### Calculated formation energy, band gap on the k-point mesh and volume per atom for crystals that contain vanadium

Calculated formation energy, band gap on the k-point mesh and volume per atom for 16 crystals that contain vanadium (PBE+U, VASP). Zero stands for any gap under 0.1 eV. Unlike the other columns, the mean atomic mass follows from the formula alone.

| crystal | structure | formation energy (eV/atom) | mean atomic mass (u) | gap on the k-point mesh (eV) | volume per atom (Å³) |
|---|---|---|---|---|---|
| NaV2CrO6 | Cmm2 | −2.249 | 27.3 | 1.04 | 13.6 |
| LiTmV2O6 | C2/c | −2.847 | 37.4 | 1.97 | 11.2 |
| ZrVO4 | Pnna | −3.168 | 34.4 | 1.49 | 10.7 |
| Sr4V3TlO12 | I4/mmm | −2.637 | 45.0 | 1.00 | 12.9 |
| LuV4Ag3O12 | C2/m | −2.056 | 44.7 | 0.00 | 11.1 |
| Rb2VWO6 | P4/mmm | −2.158 | 50.2 | 0.00 | 13.1 |
| VAu2O3 | C2/c | −1.267 | 82.1 | 0.00 | 15.8 |
| VWBiO6 | C2/m | −2.072 | 60.0 | 1.66 | 13.7 |
| VMn2MoO8 | C2/m | −2.125 | 32.1 | 0.00 | 13.7 |
| Sr3VGaO7 | I4mm | −2.832 | 41.3 | 0.00 | 13.2 |
| NaNbV3O9 | Pmn2_1 | −2.582 | 29.5 | 1.32 | 13.1 |
| Y3VPbO8 | Cmcm | −3.221 | 50.2 | 2.42 | 14.6 |
| NaLaVO4 | P4/nmm | −2.937 | 39.5 | 1.80 | 13.3 |
| V2CrCuO8 | C2/m | −1.965 | 28.8 | 0.00 | 12.4 |
| Li5V8O16 | P-1 | −2.463 | 24.1 | 0.74 | 10.5 |
| Cs2V6O13 | C2/m | −2.421 | 37.1 | 1.53 | 13.7 |

The formation energy hardly differs between LuV4Ag3O12 (−2.056 eV/atom) and VWBiO6 (−2.072 eV/atom), yet the band gap on the k-point mesh does: 0.00 eV against 1.66 eV. The band gap on the k-point mesh broadly runs against the formation energy: a higher formation energy usually comes with a smaller band gap on the k-point mesh. The trend fails for VWBiO6 and Sr3VGaO7. Although the formation energy of VWBiO6 is higher (−2.072 eV/atom, against −2.832 eV/atom), its band gap on the k-point mesh is larger, at 1.66 eV against 0.00 eV.